## Calculated density of states near the Fermi level and mean nearest-neighbour distance for crystals of space group I422

Calculated values of the density of states near the Fermi level and mean nearest-neighbour distance for 16 crystals of space group I422 are collected in the table. The calculations used PBEsol in VASP.

```
crystal    DOS within 0.2 eV of the Fermi level (states/eV per atom)  mean nearest-neighbour distance (Å)
Cr4BC                                                            0.8                               2.1380
Pd4BC                                                            0.4                               2.3012
NaAgB2Te4                                                        0.1                               2.4666
Al4CuRu                                                          0.5                               2.5441
Al4CuIr                                                          0.4                               2.5455
Ga4CuIr                                                          0.4                               2.5721
GaIn3P4                                                          0.5                               2.7036
ScNbGe4                                                          0.4                               2.7279
In4NiAg                                                          0.5                               2.7837
In4CuAg                                                          0.4                               2.8204
MnFePb4                                                          0.7                               2.8622
AuRhPb4                                                          0.5                               2.9541
Na4MgAu                                                          0.4                               3.0519
Na4MgAg                                                          0.4                               3.1073
Na4MgCd                                                          0.5                               3.1818
Sr4LiMg                                                          1.1                               3.5847
```

No clear connection between mean nearest-neighbour distance and density of states near the Fermi level appears among the crystals listed. For the mean nearest-neighbour distance, the extremes are Sr4LiMg at 3.5847 Å and Cr4BC at 2.1380 Å.